**Calculated mean nearest-neighbour distance, phonon-limited resistivity at 300 K and Drude plasma energy of crystals that contain iridium**

Listed below are the mean nearest-neighbour distance, phonon-limited resistivity at 300 K and Drude plasma energy of 10 crystals that contain iridium. None of the values is taken from experiment: each was calculated with PBEsol, with the unnamed code used for the runs.

```
crystal    structure  mean nearest-neighbour distance (Å)  resistivity from phonons at 300 K (μΩ cm)  Drude plasma energy (eV)
IrO2          rutile                                1.953                                        8.0                       3.9
NiIrGe        P4/nmm                                2.389                                       73.1                       3.6
Al3CuIr         P3m1                                2.477                                        7.6                       5.1
TaAlCoIr        P4mm                                2.543                                       15.8                       5.4
CuPtIrRu        P3m1                                2.618                                       14.4                       6.3
Rh2Ir           Immm                                2.662                                        6.1                       8.5
TiIr3     Cu3Au type                                2.710                                       11.5                       6.1
NbIrRu2       P4/mmm                                2.728                                       10.4                       7.4
IrRuWMo         Pmmm                                2.734                                        9.9                       7.8
Pt3Ir          P-6m2                                2.734                                       21.5                       6.8
```

The mean nearest-neighbour distance and the Drude plasma energy are seen to rise together in most cases, so that crystals with a larger mean nearest-neighbour distance tend to show a higher Drude plasma energy. If Pt3Ir is compared with Rh2Ir, the tendency is seen to be reversed. The mean nearest-neighbour distance of Pt3Ir (2.734 Å) is larger than that of Rh2Ir (2.662 Å), whereas its Drude plasma energy (6.8 eV) is lower than that of Rh2Ir (8.5 eV).